### Mean nearest-neighbour distance and minimum direct gap for films that contain caesium

The table holds calculated mean nearest-neighbour distance and minimum direct gap. It covers 19 films that contain caesium. The method is PBE, and the program is Quantum ESPRESSO.

```
crystal            crystal structure                    film  mean nearest-neighbour distance (Å)  minimum direct gap (eV)
CsRbGeF6(110)                  F-43m                  12.7 Å                                2.104                      5.8
Cs2CuAgO2(010)                  C2/m                   8.9 Å                                2.227                      0.9
Cs2HgO2(110)                  I4/mmm                  12.8 Å                                2.342                      2.1
Cs2S3(100)                    Cmc2_1                  11.7 Å                                2.626                      1.5
Cs2PtI3Cl3(11-20)                R3m                  16.1 Å                                2.764                      1.2
CsKF2(110)                    P4/mmm                  11.7 Å                                2.775                      4.5
Cs4RbF5(010)                    C2/m                   8.5 Å                                2.801                      4.3
Cs6IClO2(11-20)                P-6m2                   8.1 Å                                2.988                      1.4
CsCdBr3(10-10)              P6_3/mmc                  20.5 Å                                3.020                      3.0
CsPbBr3(100)                  I4/mcm                   8.3 Å                                3.050                      2.6
CsTlICl(110)                    P4mm                   7.0 Å                                3.149                      3.3
CsK3Cl4(11-20)                  R-3m                   6.9 Å                                3.171                      4.0
Cs2SnI6(111)                   Fm-3m                  13.9 Å                                3.178                      0.5
CsI3(001)                       Pnma                   5.2 Å                                3.180                      2.1
CsRbS(111)                         –  9 Å, Cs at the surface                                3.417                      1.8
Cs2BrCl(010)                    C2/m                  12.8 Å                                3.494                      3.8
CsInI2(10-10)                  P-3m1                  17.9 Å                                3.496                      2.6
CsTlI2(10-10)                  P-3m1                   4.5 Å                                3.523                      2.8
CsAu(110)                  CsCl type                   6.2 Å                                3.639                      1.9
```

No clear trend links minimum direct gap and mean nearest-neighbour distance in these data. The minimum direct gap ranges from 0.5 eV for Cs2SnI6(111) to 5.8 eV for CsRbGeF6(110). The mean minimum direct gap is 4.9 eV for the 3 crystals that contain fluorine. For the remaining crystals it is 2.2 eV.